## Table of density, lattice parameter c and band gap for crystals of space group P4/nmm that contain arsenic

The following values of density, lattice parameter c and band gap were obtained from LAK calculations in VASP for 6 crystals of space group P4/nmm that contain arsenic.

<table>
<tr><th>crystal</th><th>density (g/cm³)</th><th>c (Å)</th><th>band gap (eV)</th></tr>
<tr><td>NiIrAs</td><td>13.150</td><td>6.1510</td><td>0.00</td></tr>
<tr><td>NiPtAs</td><td>12.296</td><td>6.1104</td><td>0.00</td></tr>
<tr><td>NiRhAs</td><td>9.580</td><td>6.1930</td><td>0.00</td></tr>
<tr><td>BaZnAsF</td><td>5.548</td><td>9.6870</td><td>0.80</td></tr>
<tr><td>NaZnAs</td><td>4.398</td><td>7.0187</td><td>1.09</td></tr>
<tr><td>KMgAs</td><td>2.860</td><td>7.7723</td><td>2.02</td></tr>
</table>

Of all crystals listed, NiIrAs has the highest density (13.150 g/cm³), while KMgAs has the lowest (2.860 g/cm³). In most cases, the crystals with a higher density are those with a smaller band gap. The 3 crystals that contain nickel have a mean density of 11.675 g/cm³, while the others have a mean of 4.269 g/cm³.